Computed values: band gap and formation energy of crystals of space group P1

In this example, VASP and PBEsol were used to calculate the band gap and formation energy for 16 crystals of space group P1, and the results are collected in the table below. The mean atomic mass in the table is not a calculated result. It follows directly from the chemical formula.

| crystal | band gap (eV) | mean atomic mass (u) | formation energy (eV/atom) |
|---|---|---|---|
| HfTi2Si3O12 | 4.145 | 30.6 | -3.00 |
| Al3GaTe2Se2S2 | 1.771 | 62.8 | -0.70 |
| CoCu2Ag2Rh3 | 0.000 | 88.8 | 0.22 |
| Si3GeAs4SeO | 0.392 | 55.2 | -0.31 |
| AlGa2InSb3P | 0.000 | 84.7 | -0.11 |
| Al4In2WO12 | 2.879 | 37.5 | -2.44 |
| ZnCu2SnSe3S | 0.000 | 72.5 | -0.40 |
| Mg3Ti2ZnSi2O12 | 3.418 | 24.1 | -2.79 |
| ScAl6GaN8 | 3.602 | 24.3 | -1.39 |
| SiSn3Se4S4 | 1.553 | 69.0 | -0.37 |
| AlGa2InSb4 | 0.000 | 96.0 | -0.09 |
| ZrW3O8 | 0.000 | 64.2 | -2.13 |
| Li2Sb2Se3S | 0.000 | 65.8 | -0.67 |
| MgZnCd2Se4 | 0.964 | 78.8 | -0.74 |
| Hf2TiNbO8 | 0.000 | 52.1 | -3.27 |
| AlGa7C2O8 | 2.867 | 37.1 | -1.52 |

One trend stands out: when the mean atomic mass is higher, the band gap is in most cases smaller. Looking closely, SiSn3Se4S4 and Hf2TiNbO8 do not fit the pattern. The mean atomic mass is 69.0 u for SiSn3Se4S4 and 52.1 u for Hf2TiNbO8, while the band gap is 1.553 eV for SiSn3Se4S4 and 0.000 eV for Hf2TiNbO8, so the band gap of SiSn3Se4S4 is larger. For a further exception, take MgZnCd2Se4 and ZrW3O8. You would expect MgZnCd2Se4, with the higher mean atomic mass of 78.8 u against 64.2 u, to follow the trend. Its band gap, however, is larger: 0.964 eV for MgZnCd2Se4 compared with 0.000 eV for ZrW3O8. Here is another way to group the data. Taking only the 3 crystals that contain antimony, the mean band gap is 0.000 eV. All the others give 1.661 eV. Measured band gaps are usually larger than those calculated with PBEsol.